## Calculated formation energy and mean nearest-neighbour distance for crystals of space group P4/mmm

Calculations with PET-OMat-S in UPET supplied the formation energy and mean nearest-neighbour distance shown for the 14 crystals of space group P4/mmm in this table.

```
crystal	formation energy (eV/atom)	mean nearest-neighbour distance (Å)
AlInCo6N2	-0.18	2.043
TaNbN2	-0.90	2.219
MnNi9Pt2	-0.08	2.537
Lu2PN	-1.41	2.599
ZnRu2Ge	-0.09	2.600
Fe2PtRu	0.01	2.632
Fe6AuPt	0.02	2.633
FeNiPt2	-0.22	2.636
TiNbAl5Mo	-0.25	2.750
NbAl	-0.29	2.836
Hg2Pt	-0.06	2.843
Mg2Ge2Te3Se	-0.50	2.873
SrHfBiSb5	-0.18	3.256
MgPbBi2	0.00	3.312
```

No crystal here exceeds Fe6AuPt in formation energy, and none falls below Lu2PN, whose value of -1.41 eV/atom compares with 0.02 eV/atom for Fe6AuPt. Plotted against each other, the mean nearest-neighbour distance and the formation energy of these crystals scatter without a clear trend. Averaged over the 3 crystals that contain nitrogen, the formation energy is -0.83 eV/atom, against -0.15 eV/atom for the rest. With a mean nearest-neighbour distance of 2.599 Å for Lu2PN and 2.633 Å for Fe6AuPt, the two are close in this respect, whereas the formation energy is -1.41 eV/atom for Lu2PN and 0.02 eV/atom for Fe6AuPt.